Computed mean nearest-neighbour distance, bulk modulus and formation energy for crystals that contain magnesium

The following table contains calculated mean nearest-neighbour distance, bulk modulus and formation energy for 7 crystals that contain magnesium. The calculations were done with SevenNet-0 in SevenNet 0.13.0.

| crystal | structure | mean nearest-neighbour distance (Å) | bulk modulus (GPa) | formation energy (eV/atom) |
|---|---|---|---|---|
| MgZnHg2Te4 | Pmm2 | 2.7663 | 37 | -0.43 |
| MgSiGeSnN4 | P1 | 1.9073 | 107 | -0.45 |
| CaMgGe | half-Heusler | 2.9431 | 41 | -0.48 |
| Mg6As3P | R-3m | 2.6380 | 56 | -0.51 |
| MgZn2CdO4 | R3m | 2.0193 | 113 | -1.62 |
| MgAlGa3CdO8 | R3m | 1.9899 | 162 | -2.11 |
| MgTiO3 | R-3c | 1.9782 | 190 | -2.88 |

Of the crystals in the table, MgTiO3 has the highest bulk modulus (190 GPa) and MgZnHg2Te4 the lowest (37 GPa). Looking at the formation energies and bulk moduli together, a higher formation energy is mostly accompanied by a lower bulk modulus. The tendency does not hold for MgSiGeSnN4 and CaMgGe. The formation energy of MgSiGeSnN4 is higher (-0.45 eV/atom, against -0.48 eV/atom for CaMgGe). Its bulk modulus is higher (107 GPa, against 41 GPa). Separating the 3 crystals that contain oxygen from the rest gives mean bulk moduli of 155 GPa and 60 GPa, respectively.